# Point defects in crystals that contain aluminium, calculated maximum shift of a host atom, density of states near the Fermi level and defect formation energy

This table holds calculated maximum shift of a host atom, density of states near the Fermi level and defect formation energy for 20 point defects in crystals that contain aluminium. The method is PBE, and the program is the unnamed code.

<table>
<tr><th>crystal</th><th>crystal structure</th><th>defect</th><th>max. shift of a host atom (Å)</th><th>DOS within 0.4 eV of the Fermi level (states/eV per atom)</th><th>defect formation energy (eV)</th></tr>
<tr><td>AlW3Mo2N6</td><td>Cm</td><td>N vacancy (next to 1 Al, 1 Mo and 4 W), cell of 35 atoms</td><td>0.05</td><td>0.34</td><td>1.84</td></tr>
<tr><td>HfAl2</td><td>P6_3/mmc</td><td>Hf-on-Al antisite (site 1 of 2), cell of 36 atoms</td><td>0.07</td><td>0.49</td><td>3.05</td></tr>
<tr><td>Al5NiPt2Ru2</td><td>P4mm</td><td>Ru vacancy (next to 8 Al, 1 Pt and 5 Ru), cell of 39 atoms</td><td>0.07</td><td>0.38</td><td>1.50</td></tr>
<tr><td>AlIr</td><td>P3m1</td><td>Ir vacancy (site 2 of 4), −3% biaxial strain in the (0001) plane, cell of 31 atoms</td><td>0.13</td><td>0.54</td><td>0.36</td></tr>
<tr><td>Al4NiCu2</td><td>R3m</td><td>Ni-on-Al antisite (site 2 of 4), cell of 28 atoms</td><td>0.11</td><td>0.48</td><td>−0.80</td></tr>
<tr><td>Ti2AlC</td><td>P6_3/mmc</td><td>Al-on-Ti antisite, cell of 32 atoms</td><td>0.03</td><td>0.41</td><td>1.81</td></tr>
<tr><td>BaCaAl4</td><td>Pmmm</td><td>Al-on-Ca antisite, cell of 24 atoms</td><td>0.87</td><td>0.51</td><td>1.81</td></tr>
<tr><td>AlGa5Ru6</td><td>Pmmm</td><td>Ru vacancy (next to 8 Ga), cell of 23 atoms</td><td>0.05</td><td>0.75</td><td>0.45</td></tr>
<tr><td>Ti2AlGa</td><td>Pmmm</td><td>Al-on-Ti antisite, cell of 32 atoms</td><td>0.09</td><td>0.76</td><td>0.38</td></tr>
<tr><td>Al3NiCu2</td><td>P2/m</td><td>Ni vacancy, cell of 23 atoms</td><td>0.06</td><td>0.22</td><td>1.30</td></tr>
<tr><td>Al6CoIr5</td><td>Cmmm</td><td>Al-on-Ir antisite (site 3 of 3), cell of 36 atoms</td><td>0.06</td><td>0.30</td><td>2.27</td></tr>
<tr><td>Al2AsP</td><td>R-3m</td><td>Al-on-P antisite, cell of 52 atoms</td><td>0.28</td><td>0.30</td><td>1.75</td></tr>
<tr><td>Y2AlSi2</td><td>Immm</td><td>Si vacancy, cell of 34 atoms</td><td>0.05</td><td>0.46</td><td>1.87</td></tr>
<tr><td>Zn2Al5</td><td>C2/m</td><td>Zn-on-Al antisite (next to 10 Al and 2 Zn), cell of 35 atoms</td><td>0.02</td><td>0.38</td><td>0.11</td></tr>
<tr><td>AlCu</td><td>R-3m</td><td>Al-on-Cu antisite, cell of 32 atoms</td><td>0.08</td><td>0.32</td><td>0.50</td></tr>
<tr><td>Al2Mo</td><td>P4/mmm</td><td>O interstitial, cell of 37 atoms</td><td>0.21</td><td>0.42</td><td>−2.96</td></tr>
<tr><td>Al3FeCo4</td><td>Im-3m</td><td>Co-on-Al antisite, cell of 32 atoms</td><td>0.03</td><td>0.57</td><td>1.67</td></tr>
<tr><td>AlIn5Sb4N2</td><td>Pm</td><td>Cu interstitial, cell of 25 atoms</td><td>0.32</td><td>0.22</td><td>0.57</td></tr>
<tr><td>AlGaAsN</td><td>P3m1</td><td>H interstitial, cell of 37 atoms</td><td>0.79</td><td>0.15</td><td>−0.04</td></tr>
<tr><td>Al3AsN2</td><td>Imm2</td><td>As-on-N antisite, cell of 30 atoms</td><td>0.45</td><td>0.13</td><td>3.01</td></tr>
</table>

In this table, density of states near the Fermi level and defect formation energy show no clear relation. Defect formation energy ranges from −2.96 eV for the O interstitial in Al2Mo to 3.05 eV for the Hf-on-Al antisite in HfAl2.